### Crystals that contain cobalt: maximum zone-centre phonon frequency without LO shift, Young's modulus and bulk modulus

Each row is one of 9 crystals that contain cobalt, and the columns give its maximum zone-centre phonon frequency without LO shift, Young's modulus and bulk modulus as calculated with MACE-MPA-0 using MACE 0.3.16.

```
crystal	structure	max. phonon at Γ, no LO shift (cm⁻¹)	Young's modulus (GPa)	bulk modulus (GPa)
CoNiRuGe6	P3m1	221.59	85.4	121
VCoCu	I4mm	251.88	100.3	164
Co5Cu2Ag	Pm	260.19	155.6	159
HfCoO3	R3c	714.65	177.2	164
YAlCo3Si	P6_3/mmc	436.96	191.0	143
CoPtSiGe	Pm	359.60	193.7	172
Nb3Co7Mo3	R3m	267.00	214.5	212
HfCo2MoSi2	Pmn2_1	394.39	258.6	220
CoSi	P2_13	413.31	338.1	254
```

In most cases a crystal with a higher Young's modulus than another also has a higher bulk modulus. Not every pair follows this. For YAlCo3Si and VCoCu the Young's modulus is 191.0 GPa and 100.3 GPa, and the bulk modulus is 143 GPa and 164 GPa, so YAlCo3Si has the higher Young's modulus but the lower bulk modulus. Start with the extremes: the Young's modulus is highest for CoSi, at 338.1 GPa, and lowest for CoNiRuGe6, at 85.4 GPa.